## Table of ionisation energy and band gap for films with (0001) faces

The table lists the ionisation energy and band gap of 14 films with (0001) faces, as calculated with r2SCAN in VASP 6.6.1. All structures had been relaxed beforehand, with PBE.

```
crystal,crystal structure,film,ionisation energy (eV),band gap (eV)
SiO2(0001),–,"7 Å, O at the surface",8.8,4.114
GeO2(0001),P3_221,7.7 Å,8.6,3.141
Si2SO3(0001),–,"7 Å, S at the surface",7.5,3.298
Lu2O3(0001),P-3m1,5.8 Å,7.0,4.264
Al2O3(0001),R-3c,8.8 Å,6.9,5.490
Si2SeO3(0001),–,"7 Å, Se at the surface",6.7,2.792
Ge3N4(0001),–,"8 Å, N at the surface",6.2,1.032
Sn3N4(0001),P6_3/m,6.9 Å,6.1,0.497
Ge4Br(0001),–,"13 Å, H-capped, Br at the surface",5.6,0.156
SiGe(0001),R-3m,"6.5 Å, H-capped",5.0,1.636
Ge(0001),P6_3/mmc,"6.7 Å, H-capped",4.8,0.871
Y2O3(0001),R-3c,5.1 Å,3.5,2.626
Li3Sb(0001),P6_3/mmc,16.7 Å,3.2,1.063
K3P(0001),P6_3/mmc,20.3 Å,2.1,0.517
```

In general, the band gap is larger where the ionisation energy is higher. This does not hold for every pair. Sn3N4(0001) has a higher ionisation energy than Y2O3(0001) (6.1 eV against 3.5 eV), but a smaller band gap (0.497 eV against 2.626 eV). The tendency is also broken by Ge4Br(0001) and Li3Sb(0001). With 5.6 eV, the ionisation energy of Ge4Br(0001) is higher than the 3.2 eV of Li3Sb(0001), whereas its band gap of 0.156 eV is smaller than the 1.063 eV of Li3Sb(0001). A mean band gap of 3.675 eV is found for the 7 crystals that contain oxygen, compared with 0.825 eV for the rest. The largest band gap in the table is found for Al2O3(0001) (5.490 eV), the smallest for Ge4Br(0001) (0.156 eV).